For 17 crystals of space group P1 that contain sulfur we calculated the mean nearest-neighbour distance and density with r2SCAN, using VASP 6.6.1, and the results are collected in the following table. The mean atomic mass simply follows from each formula and does not come from the calculations. A calculation of this type does not establish that a crystal can be made, and some of the crystals considered here exist only on paper.

\begin{tabular}{lrrr}
\hline
crystal & mean nearest-neighbour distance (Å) & mean atomic mass (u) & density (g/cm³) \\
\hline
CdPb3Te2SeS & 3.026 & 138 & 7.700 \\
Sn5Pb3Te4Se2S2 & 2.873 & 122 & 6.659 \\
Sn7PbTe4Se2S2 & 2.855 & 111 & 6.154 \\
Cu2HgGeS4 & 2.277 & 66 & 5.400 \\
HfSnTeSe2S & 2.497 & 102 & 5.024 \\
Ga2Ag2SeS3 & 2.343 & 66 & 4.928 \\
Hf2Sn2TeSe4S3 & 2.468 & 95 & 4.825 \\
Ba4Sn3PbS8 & 2.726 & 86 & 4.753 \\
AlGa3Te2Se2S2 & 2.383 & 71 & 4.317 \\
ZrHfSe2S2 & 2.431 & 82 & 4.228 \\
NaAg3Ge2S6 & 2.320 & 57 & 4.141 \\
GeSnSeS3 & 2.279 & 61 & 3.699 \\
AlGaIn2S6 & 2.276 & 52 & 3.508 \\
TiGe2S2O4 & 1.856 & 36 & 3.338 \\
Rb4B4Se5S7 & 2.260 & 50 & 3.296 \\
Na6B2Se5S & 2.345 & 42 & 3.029 \\
MgTiS3 & 2.371 & 34 & 2.794 \\
\hline
\end{tabular}

The density spans from 2.794 g/cm³ for MgTiS3 to 7.700 g/cm³ for CdPb3Te2SeS. On the whole, the density goes up with the mean atomic mass: where the mean atomic mass is higher, the density tends to be higher too. Not every pair fits. Ba4Sn3PbS8 has a mean atomic mass of 86 u and Cu2HgGeS4 one of 66 u, so the mean atomic mass of Ba4Sn3PbS8 is higher, but the density of Ba4Sn3PbS8 is lower: 4.753 g/cm³, compared with 5.400 g/cm³ for Cu2HgGeS4. It may seem odd that Ba4Sn3PbS8 is less dense than Cu2HgGeS4 while its atoms are heavier. The explanation is the volume per atom, which is 29.89 Å³ for Ba4Sn3PbS8 and 20.32 Å³ for Cu2HgGeS4. Because density is the mean atomic mass divided by this volume, the larger room per atom decides the comparison. Averaged over the 4 crystals that contain lead, the density is 6.316 g/cm³. For the rest it is 4.041 g/cm³.